Here are 10 crystals of two elements, with their minimum direct gaps as calculated with r2SCAN using Quantum ESPRESSO 7.5. Structural relaxation was done beforehand, with LDA. The mean atomic mass is not a result of the calculations. It follows directly from the chemical formula.

| crystal | mean atomic mass (u) | minimum direct gap (eV) |
|---|---|---|
| Ag2O (Pn-3m) | 77.25 | 0.294 |
| Cu2O (Pn-3m) | 47.70 | 0.797 |
| WO3 (P-42_1m) | 57.96 | 1.125 |
| ScN (P6_3/mmc) | 29.48 | 1.531 |
| WO3 (ReO3 type) | 57.96 | 1.685 |
| Ta2O5 (I4/mmm) | 63.13 | 1.792 |
| MgO (Pm-3n) | 20.15 | 3.371 |
| MgO (zinc blende) | 20.15 | 4.414 |
| MgO (rock salt) | 20.15 | 5.900 |
| BN (wurtzite) | 12.41 | 9.042 |

BN tops the list for minimum direct gap with 9.042 eV, while Ag2O comes last with 0.294 eV. As a rule, the minimum direct gap falls as the mean atomic mass rises in this table. Not every pair fits. With a mean atomic mass of 63.13 u, Ta2O5 is ahead of Cu2O at 47.70 u, but its minimum direct gap of 1.792 eV is larger than the 0.797 eV of Cu2O.